## Maximum zone-centre phonon frequency without LO shift and elastic constant C44 of crystals that contain oxygen

The 14 crystals that contain oxygen in this table are compared by maximum zone-centre phonon frequency without LO shift and elastic constant C44. The calculations used MACE-MPA-0+D3(BJ) and were run in MACE.

| crystal | max. phonon at Γ, no LO shift (cm⁻¹) | C44 (GPa) |
|---|---|---|
| Cd3H4O5 (P-3m1) | 3727 | 4 |
| Cs3AgO (P6_3/mmc) | 289 | 8 |
| KLiO2 (P6_3/mmc) | 797 | 24 |
| CaTi3Pb2O9 (P4mm) | 896 | 26 |
| MgH2O2 (P-3m1) | 3760 | 34 |
| Ga2InCuO4 (P-6m2) | 689 | 35 |
| Mg2Zn5O7 (R3m) | 588 | 36 |
| Ba6Na2TaBiO12 (R-3) | 656 | 39 |
| Ga2InBiO6 (R3) | 637 | 57 |
| SrCaHf2O6 (P4/mmm) | 847 | 65 |
| Sc2AlGaO6 (R-3) | 702 | 73 |
| Lu3GaO6 (R3) | 617 | 73 |
| MgHfO3 (R32) | 679 | 79 |
| Li2NbVO6 (R-3) | 843 | 95 |

In this set of crystals, elastic constant C44 and maximum zone-centre phonon frequency without LO shift appear to be unrelated. The elastic constant C44 ranges from 4 GPa for Cd3H4O5 to 95 GPa for Li2NbVO6.